I calculated the band gap and maximum atomic spin moment of 8 crystals that contain selenium with HSEsol. The program used was the unnamed code. The results are collected in the table. These calculations start from structures that had already been relaxed with PBEsol. The mean atomic mass depends only on the chemical formula. It is therefore not a calculated property.

\begin{tabular}{lrrr}
\hline
crystal & band gap (eV) & max. spin moment of an atom (μB) & mean atomic mass (u) \\
\hline
Mn2TeSe (C222) & 2.27 & 4.250 & 79.11 \\
MnSe (R-3m) & 2.14 & 4.387 & 66.95 \\
VSe (Cmcm) & 2.11 & 2.357 & 64.96 \\
VGaCu2Se4 (I-4) & 1.69 & 1.807 & 70.46 \\
Cr2CdSe4 (spinel) & 1.24 & 2.982 & 76.04 \\
CrNiSe2 (P-3m1) & 0.00 & 3.222 & 67.16 \\
TaVSe5 (P2/m) & 0.00 & 1.322 & 89.54 \\
NbV3Se8 (C2/m) & 0.00 & 1.711 & 73.12 \\
\hline
\end{tabular}

The columns for maximum atomic spin moment and band gap show a trend. The band gap mostly increases as the maximum atomic spin moment increases. The trend does not hold for CrNiSe2 and VGaCu2Se4. CrNiSe2 has a maximum atomic spin moment of 3.222 μB, while VGaCu2Se4 has 1.807 μB. However, CrNiSe2 has a band gap of 0.00 eV, which is smaller than the 1.69 eV of VGaCu2Se4.